## Table of band gaps for crystals of four elements

The table below gives the band gaps of 9 crystals of four elements, calculated with DSH in VASP 6.6.1. The structures used here had already been relaxed with another method, PBEsol. The mean atomic mass in the table is not a calculated result. It follows directly from the chemical formula.

| crystal | mean atomic mass (u) | band gap (eV) |
|---|---|---|
| Na2AlBS4 (I-4) | 26.50 | 5.543 |
| Sc2GaInN4 (P2/m) | 41.31 | 3.168 |
| AlAg2BS4 (I-4) | 47.72 | 3.666 |
| ZnSiAsP (I2_12_12_1) | 49.84 | 1.834 |
| Al3In2As4P (Imm2) | 64.12 | 2.066 |
| Mg2ZnHgTe4 (Cm) | 103.12 | 2.059 |
| Mg2ZnPbTe4 (Cm) | 103.95 | 1.849 |
| Zn2Cd2SnTe5 (Cm) | 111.23 | 1.318 |
| Zn2Cd2SnTe5 (P1) | 111.23 | 1.489 |

A larger band gap usually goes with a lower mean atomic mass in this table. This is a tendency, and it has exceptions. Mg2ZnHgTe4 and ZnSiAsP run against this: Mg2ZnHgTe4 has the larger band gap (2.059 eV against 1.834 eV), yet its mean atomic mass is higher (103.12 u against 49.84 u). With 2.066 eV and 2.059 eV, Al3In2As4P and Mg2ZnHgTe4 are almost equal in band gap, yet the mean atomic mass is 64.12 u for Al3In2As4P and 103.12 u for Mg2ZnHgTe4. Of all the crystals listed, Na2AlBS4 has the largest band gap (5.543 eV) and Zn2Cd2SnTe5 (Cm) the smallest (1.318 eV). Averaged over the 5 crystals that contain zinc, the band gap is 1.710 eV, compared with 3.611 eV for the remaining ones.